## Point defects in crystals that contain zinc: maximum shift of a host atom and defect formation energy

This covers 18 point defects in crystals that contain zinc. The maximum shift of a host atom and defect formation energy in the table were all obtained from MACE-MPA-0 calculations in MACE.

```
crystal     crystal structure                                                                        defect  max. shift of a host atom (Å)  defect formation energy (eV)
Zn5CdO6                  P3m1                                             Zn interstitial, cell of 37 atoms                           1.31                          1.67
Y2ZnPt                 P4/mmm                                                  Zn vacancy, cell of 31 atoms                           0.05                          1.18
CaMgZn4As4               P2/m                                             As interstitial, cell of 31 atoms                           0.59                          1.69
Zn4SiSnO8                 I-4                                              O interstitial, cell of 29 atoms                           0.43                          1.58
ZnS                      Imm2        Zn vacancy, +0.75% biaxial strain in the (110) plane, cell of 31 atoms                           0.12                          3.59
Zn4CdSe4S                 R3m                                             Se interstitial, cell of 31 atoms                           1.32                          1.52
Zn2CdS3                 I-4m2                                    S vacancy (next to 4 Zn), cell of 29 atoms                           0.60                          3.81
ZnO                  wurtzite                                              O interstitial, cell of 37 atoms                           0.72                          1.67
ZnTe              zinc blende                                             Zn interstitial, cell of 33 atoms                           0.12                          2.69
MgZn4O5                   R3m                                     O vacancy (site 2 of 5), cell of 29 atoms                           0.30                          5.85
Zn2AlGa3O8               R-3m                                           Al-on-Ga antisite, cell of 28 atoms                           0.07                         -2.88
Mg3Zn2O5                 R-3m                             Zn-on-Mg antisite (site 1 of 2), cell of 40 atoms                           0.03                          2.80
Zn2SeS                   P3m1                                    Zn vacancy (site 4 of 6), cell of 47 atoms                           0.09                          2.90
MgZn2O3                 I-4m2  Mg-on-Zn antisite, −2.4% biaxial strain in the (001) plane, cell of 30 atoms                           0.03                         -2.41
ZnCo2S4                spinel                                             Co interstitial, cell of 29 atoms                           0.24                          0.95
ZnAl4CdO8                  Cm                                     O vacancy (site 8 of 8), cell of 27 atoms                           0.45                          3.03
ZnCd4Te3S2                R3m                           Cd vacancy (next to 1 S and 3 Te), cell of 29 atoms                           0.35                          1.83
ZnAl6Pd                  Pmmm                                              O interstitial, cell of 33 atoms                           0.13                         -4.09
```

As far as this table goes, the defect formation energy doesn't follow the maximum shift of a host atom in any consistent way. All defects here are neutral. Their energies assume atoms are exchanged with the pure elements.